Each row is one of 12 silicon-doped crystals, and the columns give its substitution energy and distance to the site's neighbours as calculated with r2SCAN using VASP 6.6.1.

\begin{tabular}{lrrrr}
\hline
crystal & crystal structure & defect & substitution energy (eV) & mean distance to neighbours (Å) \\
\hline
GeC7 & P-43m & Si-doped, cell of 64 atoms & -2.322 & 1.7565 \\
HfPN3 & Amm2 & Si-doped, cell of 30 atoms & -0.251 & 1.7687 \\
ZnCu2GeS4 & I-4 & Si-doped, cell of 32 atoms & -0.899 & 2.1551 \\
PtS & P4\_2/mmc & Si-doped, cell of 32 atoms & 1.921 & 2.3141 \\
BaRh2As2 & I4/mmm & Si-doped, cell of 25 atoms & -0.044 & 2.3528 \\
Ge & diamond & Si-doped, cell of 32 atoms & 0.045 & 2.4121 \\
Al6Sb3As2P & P3m1 & Si-doped, cell of 48 atoms & 0.877 & 2.4205 \\
Ga3Sb2As & I-4m2 & Si-doped, cell of 30 atoms & 1.256 & 2.4347 \\
Ge2Sn & P3m1 & Si-doped, cell of 24 atoms & 0.208 & 2.5883 \\
NaInSe2 & R-3m & Si-doped, cell of 28 atoms & 2.091 & 2.6258 \\
AlGa2In2Sb5 & Imm2 & Si-doped, cell of 30 atoms & 1.589 & 2.6588 \\
Al5Mo & P6\_322 & Si-doped, cell of 36 atoms & 0.693 & 2.7619 \\
\hline
\end{tabular}

There is a clear tendency in the table. Crystals whose substitution energy is higher usually have a distance to the site's neighbours that is larger. Si-doped Ge2Sn and Si-doped PtS break the rule: Si-doped PtS has a higher substitution energy (1.921 eV against 0.208 eV) and still a smaller distance to the site's neighbours (2.3141 Å against 2.5883 Å). Si-doped NaInSe2 has the highest substitution energy, 2.091 eV, and Si-doped GeC7 the lowest, −2.322 eV. Each defect is neutral, and any atom added or removed comes from or goes to the pure element.